### Crystals of three elements: computed minimum direct gap, mean nearest-neighbour distance and effective electron mass

Each row is one of 12 crystals of three elements. The columns hold the minimum direct gap, mean nearest-neighbour distance and effective electron mass. We calculated them in VASP with PBE.

```
crystal            minimum direct gap (eV)  mean nearest-neighbour distance (Å)  electron mass (mₑ)
Li2CO3 (P6_3/mmc)                     3.98                                1.623                0.87
Sc2Si2O7 (C2/m)                       4.46                                1.724                2.06
Si3Ge3N8 (P-6)                        3.01                                1.775                0.36
Al2GaN3 (Cm)                          3.15                                1.913                0.26
Hf2N2O (Cmc2_1)                       3.38                                1.986                0.86
HfCdO3 (C2/m)                         2.72                                2.078                0.40
Sr3Ti2O7 (I4/mmm)                     2.17                                2.128                0.62
Na2ZnO2 (Ibam)                        1.40                                2.133                0.29
NaAu3S2 (C2/m)                        1.20                                2.428                0.37
Al5GaSb6 (P3m1)                       0.57                                2.696                0.06
Na8SeS3 (Pm-3m)                       2.30                                2.867                0.27
CdPb4Se5 (I-4m2)                      0.81                                2.904                0.61
```

- The largest minimum direct gap belongs to Sc2Si2O7 (4.46 eV). The smallest minimum direct gap belongs to Al5GaSb6 (0.57 eV).
- Crystals with a larger mean nearest-neighbour distance tend to have a smaller minimum direct gap.
- Hf2N2O and Si3Ge3N8 break the pattern. Hf2N2O has the larger mean nearest-neighbour distance, at 1.986 Å against 1.775 Å. Its minimum direct gap, 3.38 eV, is larger than the 3.01 eV of Si3Ge3N8.
- The mean minimum direct gap is 3.02 eV for the 6 crystals that contain oxygen. It is 1.84 eV for all the others.